# Crystals of space group Pm that contain sulfur: effective electron mass and band gap

The effective electron mass and band gap given here for 11 crystals of space group Pm that contain sulfur are computed values. They come from GLLB-SC calculations carried out with GPAW 26.7.0. The geometries used here come from an earlier relaxation with r2SCAN.

| crystal | electron mass (mₑ) | band gap (eV) |
|---|---|---|
| Bi4SeS3I4 | 0.419 | 3.068 |
| Bi4Se3SI4 | 0.390 | 2.857 |
| ZnCd3S4 | 0.176 | 2.512 |
| ZnCd3SeS3 | 0.154 | 2.304 |
| ZnCdSeS | 0.141 | 1.896 |
| Zn4TeSeS2 | 0.159 | 1.804 |
| ZnCd2HgS4 | 0.146 | 1.782 |
| Ge2Sn6Te2Se5S | 0.363 | 1.252 |
| Cd4TeSeS2 | 0.115 | 1.117 |
| Cd6TeSe3S2 | 0.108 | 1.088 |
| ZnCd3TeSe2S | 0.104 | 1.061 |

The band gap generally increases with the effective electron mass. This holds for most, though not necessarily all, of the crystals. Ge2Sn6Te2Se5S and ZnCd3SeS3 run against this trend. Ge2Sn6Te2Se5S has the larger effective electron mass (0.363 mₑ against 0.154 mₑ). Yet its band gap is smaller, at 1.252 eV against 2.304 eV. Splitting the table helps here. The 7 crystals that contain cadmium average 0.135 mₑ in effective electron mass, and the rest average 0.333 mₑ. The effective electron mass of Bi4SeS3I4 is the largest in this set, at 0.419 mₑ. At the other end, ZnCd3TeSe2S has an effective electron mass of 0.104 mₑ.